Point defects in crystals that contain arsenic: calculated distance to the site's neighbours and change in volume per atom

For 9 point defects in crystals that contain arsenic, distance to the site's neighbours and change in volume per atom were computed using PBEsol in the unnamed plane-wave code, and the results are collected below.

| crystal | crystal structure | defect | mean distance to neighbours (Å) | change in volume (%) |
|---|---|---|---|---|
| InAs | zinc blende | 12.5% Re | 2.38 | -2.3 |
| Ga3SbAs2 | P3m1 | 5.56% C | 2.06 | -2.3 |
| CeAs | rock salt | 6.25% Zr | 2.83 | -1.7 |
| Al4Sb3As | R3m | Ge-doped, +3% biaxial strain in the (0001) plane, cell of 32 atoms | 2.50 | -0.8 |
| SbAs5Te7Se2 | P3m1 | S-doped, cell of 45 atoms | 2.56 | -0.4 |
| In4SbAsP2 | Cm | Te-doped, cell of 32 atoms | 2.88 | 0.9 |
| In6As5P | P3m1 | Sb-doped, cell of 48 atoms | 2.76 | 0.9 |
| LaAs | rock salt | 6.25% Sn | 3.16 | 1.0 |
| In7SbAs6 | I-4m2 | 14.3% Sn | 2.74 | 1.9 |

Crystals with a larger change in volume per atom mostly have a larger distance to the site's neighbours as well, though not in every case. Not every pair fits. In7SbAs6 with 14.3% Sn has 1.9 % for the change in volume per atom and Te-doped In4SbAsP2 has 0.9 %, but the distance to the site's neighbours of In7SbAs6 with 14.3% Sn (2.74 Å) is smaller than that of Te-doped In4SbAsP2 (2.88 Å). Between Ga3SbAs2 with 5.56% C (2.06 Å) and LaAs with 6.25% Sn (3.16 Å) lies the whole spread of distance to the site's neighbours in this table.